Here are 11 crystals that contain yttrium. The columns show mean nearest-neighbour distance and minimum direct gap. These are calculated values. The method is PW91, and the program is SIESTA. The mean atomic mass is known from the formula alone. The calculations do not produce it.

| crystal | structure | mean nearest-neighbour distance (Å) | mean atomic mass (u) | minimum direct gap (eV) |
|---|---|---|---|---|
| YTaPb2O6 | Amm2 | 2.0786 | 78 | 3.0 |
| Lu2YScO6 | R32 | 2.0951 | 58 | 3.0 |
| Y2InN3 | P-3m1 | 2.4146 | 56 | 1.9 |
| YTaO4 | P2/c | 1.9886 | 56 | 4.3 |
| LaYO3 | R-3c | 2.2720 | 55 | 4.2 |
| YTi2AuO6 | Pmn2_1 | 1.9630 | 48 | 1.4 |
| YTi2CuO6 | Pmn2_1 | 1.9298 | 34 | 1.0 |
| YVO4 | I4_1/a | 1.8447 | 34 | 2.7 |
| YPO4 | I4_1/amd | 1.6911 | 31 | 5.8 |
| YScAl2N4 | Pm | 1.9729 | 30 | 2.6 |
| LiYTi2O6 | Pmn2_1 | 1.9369 | 29 | 3.0 |

Sort the crystals by minimum direct gap. The mean atomic mass then shows no clear order. The mean minimum direct gap is 1.8 eV for the 3 crystals that contain titanium. It is 3.4 eV for the remaining ones.